For 11 crystals with the rock-salt structure, the table gives density and volume per atom as calculated with PW91 in VASP. Unlike the other columns, the mean atomic mass comes from the formula, not from the calculations.

```
crystal,density (g/cm³),volume per atom (Å³),mean atomic mass (u)
CdO,7.83,13.6,64.2
ScS,3.59,17.8,38.5
PbS,7.34,27.1,119.6
AlCl,1.84,28.1,31.2
PbSe,7.92,30.0,143.1
InTe,6.46,31.2,121.2
BaS,4.19,33.5,84.7
LaTe,6.48,34.1,133.3
PbTe,7.86,35.4,167.4
KBr,2.62,37.6,59.5
KI,2.97,46.4,83.0
```

On the whole, the crystals with a higher density are also those with a higher mean atomic mass, with some exceptions. Compare CdO with InTe: CdO has the higher density, 7.83 g/cm³ against 6.46 g/cm³, and still its mean atomic mass (64.2 u) is lower than that of InTe (121.2 u). Comparing volumes per atom, 31.2 Å³ for InTe and 13.6 Å³ for CdO, shows why InTe is the less dense crystal despite its heavier atoms. Density is mean atomic mass divided by volume per atom, and here the volume difference wins. PbSe shows the highest density here (7.92 g/cm³), AlCl the lowest (1.84 g/cm³). Replacing one element by the next heavier member of its group, as in PbS 7.34 g/cm³, PbSe 7.92 g/cm³, PbTe 7.86 g/cm³, does not move the density steadily one way. With a density of 7.83 g/cm³ and 7.86 g/cm³, CdO and PbTe are close, but their mean atomic mass differs clearly, 64.2 u against 167.4 u. Keep in mind that volumes from PW91 are usually slightly too large, so the densities are slightly too low.